**Density of states near the Fermi level and Fermi velocity in a set of crystals that contain tellurium**

Calculations with r2SCAN, run in VASP, provide the density of states near the Fermi level and Fermi velocity of the 10 crystals that contain tellurium listed below. Before the calculations, the structures were relaxed with PBE. The mean atomic mass is not a result of the calculations but follows directly from the chemical formula.

```json
[
  {"crystal": "AlAuTe2", "structure": "R-3m", "DOS within 0.2 eV of the Fermi level (states/eV per atom)": 0.40, "mean Fermi velocity (×10⁵ m/s)": 7.01, "mean atomic mass (u)": 119.8},
  {"crystal": "PtTeS", "structure": "P3m1", "DOS within 0.2 eV of the Fermi level (states/eV per atom)": 0.22, "mean Fermi velocity (×10⁵ m/s)": 4.38, "mean atomic mass (u)": 118.2},
  {"crystal": "Cu2Te", "structure": "F-43m", "DOS within 0.2 eV of the Fermi level (states/eV per atom)": 0.18, "mean Fermi velocity (×10⁵ m/s)": 4.29, "mean atomic mass (u)": 84.9},
  {"crystal": "BiTe", "structure": "R-3m", "DOS within 0.2 eV of the Fermi level (states/eV per atom)": 0.66, "mean Fermi velocity (×10⁵ m/s)": 11.57, "mean atomic mass (u)": 168.3},
  {"crystal": "Zn2TeSe", "structure": "P4/mmm", "DOS within 0.2 eV of the Fermi level (states/eV per atom)": 0.34, "mean Fermi velocity (×10⁵ m/s)": 4.78, "mean atomic mass (u)": 84.3},
  {"crystal": "Hg2TeSe", "structure": "P4/mmm", "DOS within 0.2 eV of the Fermi level (states/eV per atom)": 0.52, "mean Fermi velocity (×10⁵ m/s)": 6.28, "mean atomic mass (u)": 151.9},
  {"crystal": "InAgTeO", "structure": "P3m1", "DOS within 0.2 eV of the Fermi level (states/eV per atom)": 0.40, "mean Fermi velocity (×10⁵ m/s)": 4.90, "mean atomic mass (u)": 91.6},
  {"crystal": "ZnCoTeO", "structure": "R3m", "DOS within 0.2 eV of the Fermi level (states/eV per atom)": 0.42, "mean Fermi velocity (×10⁵ m/s)": 2.62, "mean atomic mass (u)": 67.0},
  {"crystal": "ZnTe", "structure": "rock salt", "DOS within 0.2 eV of the Fermi level (states/eV per atom)": 0.44, "mean Fermi velocity (×10⁵ m/s)": 5.97, "mean atomic mass (u)": 96.5},
  {"crystal": "ZnCdTe2", "structure": "R-3m", "DOS within 0.2 eV of the Fermi level (states/eV per atom)": 0.39, "mean Fermi velocity (×10⁵ m/s)": 5.16, "mean atomic mass (u)": 108.2}
]
```

The extremes of the Fermi velocity in this set are BiTe, at 11.57 ×10⁵ m/s, and ZnCoTeO, at 2.62 ×10⁵ m/s, the former being the highest and the latter the lowest. A higher mean atomic mass is usually accompanied by a higher Fermi velocity in this table. An exception is PtTeS compared with InAgTeO. Its mean atomic mass is higher: 118.2 u versus 91.6 u. Its Fermi velocity is lower: 4.38 ×10⁵ m/s versus 4.90 ×10⁵ m/s.